Below are the density of states near the Fermi level, minimum optical phonon frequency, volume per atom and maximum zone-centre phonon frequency without LO shift of 8 crystals of space group F-43m. All values were calculated with PBEsol in VASP.

| crystal | DOS within 0.2 eV of the Fermi level (states/eV per atom) | min. optical phonon at Γ (cm⁻¹) | volume per atom (Å³) | max. phonon at Γ, no LO shift (cm⁻¹) |
|---|---|---|---|---|
| TiCu4Ir | 0.8 | 86.2 | 12.312 | 405 |
| Li2AlRu | 0.4 | 255.8 | 13.054 | 457 |
| Li2AlPt | 0.3 | 210.5 | 13.454 | 447 |
| AlCu2Au | 0.3 | 121.3 | 13.565 | 261 |
| InCu4Au | 0.4 | 74.2 | 13.830 | 323 |
| Fe2PtPb | 0.6 | 128.7 | 15.407 | 174 |
| Li2InCd | 0.3 | 124.2 | 18.468 | 320 |
| Mg2CuSn | 0.4 | 51.0 | 18.958 | 253 |

The smallest volume per atom in the table belonged to TiCu4Ir (12.312 Å³), the largest to Mg2CuSn (18.958 Å³). On the whole, the maximum zone-centre phonon frequency without LO shift fell as the volume per atom rose, though not in every case. A counterexample was Li2AlRu compared with TiCu4Ir. Its volume per atom of 13.054 Å³ exceeded the 12.312 Å³ of TiCu4Ir, but its maximum zone-centre phonon frequency without LO shift of 457 cm⁻¹ was higher than the 405 cm⁻¹ of TiCu4Ir. Taken as a group, the 3 crystals that contain aluminium averaged 13.358 Å³ in volume per atom, the remaining ones 15.795 Å³. A close match in volume per atom between Li2AlPt and AlCu2Au, 13.454 Å³ and 13.565 Å³, did not carry over to the maximum zone-centre phonon frequency without LO shift, which was 447 cm⁻¹ and 261 cm⁻¹.